## Gap between filled and empty levels, maximum atomic spin moment and change in volume per atom of point defects in crystals that contain indium

Calculated with r2SCAN+rVV10 in the unnamed plane-wave code, the gap between filled and empty levels, maximum atomic spin moment and change in volume per atom of 6 point defects in crystals that contain indium are summarized in the following table.

```
crystal     crystal structure                                                                defect  gap between filled and empty levels (eV)  max. spin moment of an atom (μB)  change in volume (%)
Ba2In2O5                 Ima2                                             P-doped, cell of 36 atoms                                      0.77                             0.468                  3.73
In2Ge2O7                Fd-3m                                            Ga-doped, cell of 44 atoms                                      0.00                             0.074                  0.67
AlGa2In3N6                 Cm                                            Hg-doped, cell of 36 atoms                                      0.00                             0.222                  2.20
InSe                    P-6m2                                            Re-doped, cell of 32 atoms                                      0.54                             2.523                 −3.57
InP                  wurtzite                                            Ta-doped, cell of 36 atoms                                      0.24                             0.945                 −0.40
InAlN2                   P3m1  Cd-doped, +1.5% biaxial strain in the (0001) plane, cell of 36 atoms                                      0.00                             0.159                  0.52
```

A larger gap between filled and empty levels is, for most entries, accompanied by a larger maximum atomic spin moment. One departure from this trend involves P-doped Ba2In2O5 and Re-doped InSe: although the gap between filled and empty levels of P-doped Ba2In2O5 is larger (0.77 eV versus 0.54 eV), its maximum atomic spin moment, 0.468 μB, is smaller than that of Re-doped InSe, 2.523 μB.